Calculated maximum shift of a host atom, outward shift of the neighbours and defect formation energy for point defects in crystals that contain aluminium

This table collects calculated values for 13 point defects in crystals that contain aluminium. The properties shown are maximum shift of a host atom, outward shift of the neighbours and defect formation energy, and every value comes from MACE-MPA-0 calculations in MACE 0.3.16.

```
crystal,crystal structure,defect,max. shift of a host atom (Å),mean outward shift of neighbours (Å),defect formation energy (eV)
Zr10Al6O,P-31m,"Zr vacancy (site 3 of 3), cell of 33 atoms",0.2,-0.1,2.338
AlInPt,I-4m2,"Pt-on-In antisite, +3.6% biaxial strain in the (001) plane, cell of 24 atoms",0.2,-0.1,0.551
TaNbAl2N4O2,P1,"N vacancy (site 1 of 4), cell of 29 atoms",0.2,-0.1,3.765
Ti2Al3Co,Pmm2,"Al vacancy (site 5 of 6), cell of 47 atoms",0.5,-0.1,2.493
Al4CuIrRu2,Pmmm,"Ir vacancy, cell of 31 atoms",0.1,-0.1,1.816
Zn2AlGa3O8,R-3m,"Al-on-Ga antisite, cell of 28 atoms",0.1,-0.1,-2.880
BaAl9FeNi,P-6m2,"Fe-on-Al antisite (next to 8 Al and 2 Fe), cell of 24 atoms",0.1,0.0,0.950
Al5CuMo2,P4/mmm,"Cu vacancy, cell of 31 atoms",0.0,0.0,1.422
AlFe3,Fm-3m,"Al-on-Fe antisite (next to 4 Al and 4 Fe), cell of 32 atoms",0.1,0.1,0.777
AlGa2InSb4,Pmm2,"In-on-Ga antisite (site 2 of 2), cell of 32 atoms",0.1,0.1,0.139
Ba3AlAs3,Cmce,"As-on-Al antisite, cell of 28 atoms",0.2,0.1,1.550
AlGaB4N6,P3m1,"N vacancy (site 3 of 6), cell of 47 atoms",0.6,0.1,4.817
AlInCdO4,Cm,"In vacancy, −1.6% biaxial strain in the (11-20) plane, cell of 27 atoms",0.5,0.2,7.560
```

There is a tendency in the table: where the defect formation energy is higher, the maximum shift of a host atom is usually larger as well. It is a tendency, not a strict law, so some crystals may not follow it. We can see an exception when we compare the Ir vacancy in Al4CuIrRu2 with the Pt-on-In antisite in AlInPt. The Ir vacancy in Al4CuIrRu2 has the higher defect formation energy (1.816 eV against 0.551 eV), and yet its maximum shift of a host atom of 0.1 Å is smaller than the 0.2 Å of the Pt-on-In antisite in AlInPt. The defect formation energy spans a range from -2.880 eV for the Al-on-Ga antisite in Zn2AlGa3O8 up to 7.560 eV for the In vacancy in AlInCdO4. These are the lowest and highest values in the table. The defects here are neutral, and their energies are given for atoms exchanged with the pure elements.